For 9 films that contain germanium, the mean nearest-neighbour distance and ionisation energy were calculated with PBEsol using GPAW 26.7.0, and the results are collected in the table below.

```
crystal          crystal structure                              film  mean nearest-neighbour distance (Å)  ionisation energy (eV)
MgGeN2(11-20)                 R-3m                             8.9 Å                                1.995                    4.41
Si3GeF(010)                      –  13 Å, H-capped, F at the surface                                2.089                    6.81
Ge3Sn3S4O8(001)                  –             8 Å, S at the surface                                1.995                    6.23
Ge2TeSe(11-20)                 R3m                             6.1 Å                                2.560                    4.78
ZrGeO4(100)                  I-4m2                             3.8 Å                                1.871                    7.78
SiGeO4(100)                 Pmn2_1                             5.6 Å                                1.725                    8.06
MgGeSb2(11-20)                P3m1                             8.9 Å                                2.633                    4.72
BeGeAs2(11-20)                P3m1                             7.6 Å                                2.262                    5.24
GeS(11-20)                     R3m                            15.0 Å                                2.457                    4.79
```

In most cases, a larger mean nearest-neighbour distance is accompanied by a lower ionisation energy. GeS(11-20) departs from this tendency: its mean nearest-neighbour distance is larger than that of MgGeN2(11-20) (2.457 Å against 1.995 Å), yet its ionisation energy is higher (4.79 eV against 4.41 eV). Of the crystals in the table, MgGeSb2(11-20) has the largest mean nearest-neighbour distance (2.633 Å) and SiGeO4(100) the smallest (1.725 Å).